The table below gives the density of states near the Fermi level and work function for 12 films with (110) faces. All values were obtained from WC calculations carried out in Quantum ESPRESSO. All calculations were performed on structures that had previously been relaxed with PBEsol.

| crystal | crystal structure | film | DOS within 0.2 eV of the Fermi level (states/eV per atom) | work function (eV) |
|---|---|---|---|---|
| CoRuSi2(110) | P4/mmm | 8.1 Å | 0.393 | 4.77 |
| NiPtSiGe(110) | Pmm2 | 9.5 Å | 0.234 | 4.87 |
| SnPb(110) | Pmma | 11.8 Å | 0.571 | 3.87 |
| MnNi2Sb(110) | Heusler | 8.4 Å | 0.653 | 4.47 |
| HfRu(110) | CsCl type | 11.3 Å | 0.602 | 4.46 |
| NbC(110) | rock salt | 11.0 Å | 0.384 | 3.94 |
| VW2Si6(110) | Immm | 8.8 Å | 0.554 | 5.02 |
| SnAs(110) | – | 12 Å, Sn at the surface | 0.439 | 4.52 |
| TiNbC2(110) | P4/mmm | 11.0 Å | 0.345 | 3.83 |
| Ta(110) | bcc | 9.3 Å | 1.275 | 4.88 |
| ZrTiN2(110) | P4/mmm | 11.0 Å | 0.415 | 2.47 |
| V2N(110) | I4_1/amd | 7.0 Å | 0.936 | 3.62 |

Values of the density of states near the Fermi level span the interval between 0.234 states/eV per atom, found for NiPtSiGe(110), and 1.275 states/eV per atom, found for Ta(110). Within this set, the density of states near the Fermi level and the work function show no clear relation to each other.